### Calculated values of mean nearest-neighbour distance and elastic constant C12 for crystals that contain germanium

Calculations with LDA, performed in VASP 6.6.1, yield the mean nearest-neighbour distance and elastic constant C12 of the 10 crystals that contain germanium listed below.

| crystal | structure | mean nearest-neighbour distance (Å) | C12 (GPa) |
|---|---|---|---|
| Cr3Ge2 | P-6m2 | 2.299 | 185 |
| MnCrGe2 | Heusler | 2.514 | 156 |
| TiGeO3 | cubic perovskite | 2.063 | 130 |
| AlAgGe | half-Heusler | 2.629 | 83 |
| Si3Ge | R-3m | 2.356 | 51 |
| NbGe | rock salt | 2.583 | 49 |
| SrGeS3 | cubic perovskite | 2.558 | 39 |
| LiAlGe | half-Heusler | 2.564 | 32 |
| GeSe | R3m | 2.667 | 27 |
| Mg2Ge | antifluorite | 2.730 | 25 |

The mean nearest-neighbour distance ranges from 2.063 Å for TiGeO3 to 2.730 Å for Mg2Ge. Crystals with a larger mean nearest-neighbour distance tend to have a lower elastic constant C12. The tendency does not hold for AlAgGe and SrGeS3. With a mean nearest-neighbour distance of 2.629 Å, AlAgGe exceeds SrGeS3 (2.558 Å), but the elastic constant C12 of AlAgGe, 83 GPa, is higher than that of SrGeS3, 39 GPa.